I calculated the c-axis product of resistivity and mean free path and Young's modulus of 11 crystals of two elements with PBEsol, using the unnamed plane-wave code, and collected the results in the following table.

```
crystal  structure  c-axis product of resistivity and mean free path (×10⁻¹⁶ Ω m²)  Young's modulus (GPa)
Pt4Mo         I4/m                                                           12.04                 335.22
In2Rh       P4/mmm                                                           20.20                 126.14
Nb2Si    CdI2 type                                                           13.35                 119.14
IrRu5          R32                                                            4.33                 534.20
ScTi5        P-62m                                                           20.57                 126.30
AlRh     NiAs type                                                            5.66                 200.65
YC2         P6/mmm                                                            7.95                 289.36
Ta3Pd2      I4/mmm                                                           18.15                 182.46
TaNi3       I4/mmm                                                           15.91                 275.46
TaMo2        P-3m1                                                            6.86                 280.85
IrRu2    CdI2 type                                                            5.76                 588.13
```

The largest c-axis product of resistivity and mean free path in the table was found for ScTi5, at 20.57 ×10⁻¹⁶ Ω m², while the smallest c-axis product of resistivity and mean free path was that of IrRu5, at 4.33 ×10⁻¹⁶ Ω m². When the crystals were compared, those with a larger c-axis product of resistivity and mean free path mostly had a lower Young's modulus. This did not hold for Pt4Mo and AlRh. The c-axis product of resistivity and mean free path of Pt4Mo was larger, 12.04 ×10⁻¹⁶ Ω m² against 5.66 ×10⁻¹⁶ Ω m², yet its Young's modulus was higher, 335.22 GPa against 200.65 GPa. AlRh (5.66 ×10⁻¹⁶ Ω m²) and IrRu2 (5.76 ×10⁻¹⁶ Ω m²) were nearly matched in c-axis product of resistivity and mean free path, but not in Young's modulus, where AlRh had 200.65 GPa and IrRu2 had 588.13 GPa.